Let's look at 20 films with (010) faces. We use UPET with PET-OMat-S to calculate their mean nearest-neighbour distance and surface energy, and the table sums them up.

| crystal | crystal structure | film | mean nearest-neighbour distance (Å) | surface energy (J/m²) |
|---|---|---|---|---|
| AlAuC2N4(010) | C2/m | 4.8 Å | 1.4180 | 0.2 |
| NaLiCl2O8(010) | Amm2 | 10.2 Å | 1.5789 | 0.1 |
| Ge2N2O(010) | Cmc2_1 | 5.8 Å | 1.7725 | 1.5 |
| YNbO4(010) | Imm2 | 6.6 Å | 1.9545 | 0.7 |
| FeCoB(010) | Ima2 | 10.0 Å | 2.0383 | 3.2 |
| ScAlGaN3(010) | Imm2 | 6.6 Å | 2.0849 | 0.9 |
| ZrTi2N3(010) | Immm | 8.7 Å | 2.1049 | 1.1 |
| HfTi2CN2(010) | Imm2 | 6.5 Å | 2.1324 | 1.3 |
| Hf2VCN2(010) | Imm2 | 6.6 Å | 2.1504 | 1.2 |
| TiVCo2Si2(010) | P2_1/m | 5.5 Å | 2.3253 | 2.6 |
| CoAgSi2(010) | Pmn2_1 | 6.5 Å | 2.3619 | 0.8 |
| Fe3Co2(010) | Fmmm | 5.9 Å | 2.4230 | 2.4 |
| NiPdGe2(010) | Pmn2_1 | 11.2 Å | 2.4427 | 1.3 |
| MgGeAs2(010) | Pna2_1 | 12.6 Å | 2.4778 | 0.5 |
| Nb3AsP2(010) | Imm2 | 10.1 Å | 2.5064 | 2.3 |
| Ga2SbAs(010) | Pmc2_1 | 14.6 Å | 2.5469 | 0.4 |
| Ga3In3Sb2As4(010) | Cm | 12.8 Å | 2.5739 | 0.5 |
| AlIn4As5(010) | Cm | 8.6 Å | 2.5873 | 0.5 |
| Al3Cu(010) | C2/m | 5.6 Å | 2.5981 | 1.0 |
| GeSn(010) | Fmmm | 10.9 Å | 2.7359 | 0.4 |

We find no clear link between surface energy and mean nearest-neighbour distance across this table.